I calculated mean nearest-neighbour distance and effective hole mass for 12 crystals of space group Cmmm with LDA, using VASP 6.6.1. The results are collected in the table below.

| crystal | mean nearest-neighbour distance (Å) | hole mass (mₑ) |
|---|---|---|
| ZrTi2Pb3O9 | 2.073 | 0.4 |
| GeTeO4 | 1.944 | 0.6 |
| SnTeO4 | 2.081 | 0.6 |
| LiLa4AuO8 | 2.085 | 1.1 |
| Sr2CaZr3O9 | 2.176 | 1.2 |
| Sr3ZrTi2O9 | 2.085 | 1.3 |
| ZrGeO4 | 1.927 | 1.6 |
| LiLa4CuO8 | 2.107 | 1.7 |
| TiPbO4 | 1.980 | 1.7 |
| Mg7ZnO8 | 2.078 | 1.8 |
| ZnHgF4 | 2.035 | 2.3 |
| ZrTi3O8 | 1.949 | 2.4 |

In this table, knowing the mean nearest-neighbour distance of a crystal tells me little about its effective hole mass. The largest mean nearest-neighbour distance in the table belongs to Sr2CaZr3O9 (2.176 Å), the smallest to ZrGeO4 (1.927 Å).